### Minimum optical phonon frequency, density and band gap of crystals that contain sodium

Calculations with PBEsol in the unnamed plane-wave code gave the minimum optical phonon frequency, density and band gap listed here for 8 crystals that contain sodium. Mean atomic masses come from the formulas, not from the calculations.

```
crystal      structure  min. optical phonon at Γ (cm⁻¹)  mean atomic mass (u)  density (g/cm³)  band gap (eV)
Na2InAgO2         I4mm                             36.7                  50.1            4.936           0.00
NaIn2         P6_3/mmc                             34.4                  84.2            5.426           0.00
NaCu2      cubic Laves                            128.0                  50.0            5.536           0.00
NaMgAlSe3         C2/c                           -153.3                  51.9            3.643           1.06
NaCuRe2O8          I-4                            -38.3                  48.9            5.561           2.01
NaNbO3             R3c                             84.6                  32.8            4.563           2.73
Na4TiP2O9         Cmme                           -100.6                  21.6            2.766           2.91
Na2BrF            R-3m                             95.1                  36.2            3.198           3.01
```

The highest minimum optical phonon frequency in the table belongs to NaCu2, at 128.0 cm⁻¹, and the lowest to NaMgAlSe3, at -153.3 cm⁻¹. Within this table, the minimum optical phonon frequency does not follow the density in any clear way. At nearly equal density, 5.536 g/cm³ for NaCu2 and 5.561 g/cm³ for NaCuRe2O8, the two crystals differ clearly in minimum optical phonon frequency, with 128.0 cm⁻¹ and -38.3 cm⁻¹. Phonon frequencies listed with a minus sign are imaginary. Their presence means the structure is not stable in this form.